# Crystals that contain copper compared by electronic permittivity, maximum zone-centre phonon frequency without LO shift, volume per atom and density

The table collects PBE results from Quantum ESPRESSO 7.5 for the electronic permittivity, maximum zone-centre phonon frequency without LO shift, volume per atom and density of 9 crystals that contain copper.

```
crystal   structure  electronic relative permittivity  max. phonon at Γ, no LO shift (cm⁻¹)  volume per atom (Å³)  density (g/cm³)
TaCu3Te4      P-43m                               9.2                                217.66                27.045            6.769
LaCuSeO      P4/nmm                               8.1                                423.96                18.361            6.725
LaCuSO       P4/nmm                               7.4                                452.73                17.076            6.090
GaCuO2     P6_3/mmc                               5.9                                716.88                11.357            6.041
SrCu2O2    I4_1/amd                               6.0                                576.67                15.053            5.443
YCuO2      P6_3/mmc                               4.9                                705.43                15.626            4.900
TaCu3S4       P-43m                               6.1                                407.80                21.212            4.891
CuScO2     P6_3/mmc                               5.9                                709.98                13.000            4.487
CsCu3S2       P-3m1                               4.9                                416.96                28.083            3.820
```

The maximum zone-centre phonon frequency without LO shift ranges from 217.66 cm⁻¹ for TaCu3Te4 to 716.88 cm⁻¹ for GaCuO2. The data show a broad trend in which the volume per atom is smaller where the maximum zone-centre phonon frequency without LO shift is higher. Compared with SrCu2O2, YCuO2 has a higher maximum zone-centre phonon frequency without LO shift (705.43 cm⁻¹ against 576.67 cm⁻¹) but a larger volume per atom (15.626 Å³ against 15.053 Å³), contrary to the trend. Averaged over the 6 crystals that contain oxygen, the maximum zone-centre phonon frequency without LO shift is 597.61 cm⁻¹, compared with 347.47 cm⁻¹ for the rest. LaCuSeO and CsCu3S2 have nearly the same maximum zone-centre phonon frequency without LO shift (423.96 cm⁻¹ and 416.96 cm⁻¹), but their volume per atom differs clearly (18.361 Å³ against 28.083 Å³).